Data on density of states near the Fermi level and density for crystals of two elements

This table contains calculated density of states near the Fermi level and density for 11 crystals of two elements. Method: PBE. Program: Quantum ESPRESSO. The mean atomic mass follows directly from the formula of each crystal and is not a result of the calculations.

```
crystal             mean atomic mass (u)  DOS within 0.2 eV of the Fermi level (states/eV per atom)  density (g/cm³)
BeAu (CsCl type)                     103                                                      0.241            13.16
In2Pd3 (R-3m)                        110                                                      0.410            10.23
NiCu4 (C2/m)                          63                                                      0.478             8.93
NiCu3 (Cu3Au type)                    62                                                      0.553             8.93
Co3Cu5 (P2/m)                         62                                                      0.741             8.88
GaPb (NiAs type)                     138                                                      0.416             8.34
SiPb (I-4m2)                         118                                                      0.494             7.94
ZnCd (WC type)                        89                                                      0.313             7.77
MnZn3 (Cu3Au type)                    63                                                      0.569             7.56
YTe (WC type)                        108                                                      1.343             6.07
Ba3Ca (P6_3/mmc)                     113                                                      1.759             3.24
```

The density is highest for BeAu (13.16 g/cm³) and lowest for Ba3Ca (3.24 g/cm³). Crystals with a higher density of states near the Fermi level tend to have a lower density. The tendency does not hold in every case. Compare NiCu3 and ZnCd: the former has the higher density of states near the Fermi level (0.553 states/eV per atom against 0.313 states/eV per atom), but its density is higher (8.93 g/cm³ against 7.77 g/cm³).